This table collects the calculated maximum zone-centre phonon frequency without LO shift, density and lattice thermal conductivity at 300 K of 6 crystals that contain oxygen. UPET serves for all calculations, which use PET-MAD-S 1.6.

| crystal | max. phonon at Γ, no LO shift (cm⁻¹) | density (g/cm³) | lattice thermal conductivity at 300 K (W/(m K)) |
|---|---|---|---|
| MgO (zinc blende) | 512.2 | 2.81 | 111.36 |
| MgZn4O5 (I-4m2) | 622.5 | 5.15 | 35.42 |
| Ti2N2O (I4/mmm) | 711.9 | 3.28 | 24.33 |
| GaCuO2 (P6_3/mmc) | 757.3 | 6.29 | 23.21 |
| Zr2N2O (I4/mmm) | 732.1 | 4.23 | 20.71 |
| CaMoO4 (I4_1/a) | 862.9 | 4.26 | 3.35 |

With 862.9 cm⁻¹, CaMoO4 reaches the highest maximum zone-centre phonon frequency without LO shift of the set. MgO marks the other end with 512.2 cm⁻¹. The maximum zone-centre phonon frequency without LO shift and the lattice thermal conductivity at 300 K run in opposite directions: where the maximum zone-centre phonon frequency without LO shift is higher, the lattice thermal conductivity at 300 K is usually lower. GaCuO2 and Zr2N2O illustrate a departure: the maximum zone-centre phonon frequency without LO shift is 757.3 cm⁻¹ for GaCuO2 and 732.1 cm⁻¹ for Zr2N2O, but the lattice thermal conductivity at 300 K of GaCuO2 (23.21 W/(m K)) is higher than that of Zr2N2O (20.71 W/(m K)).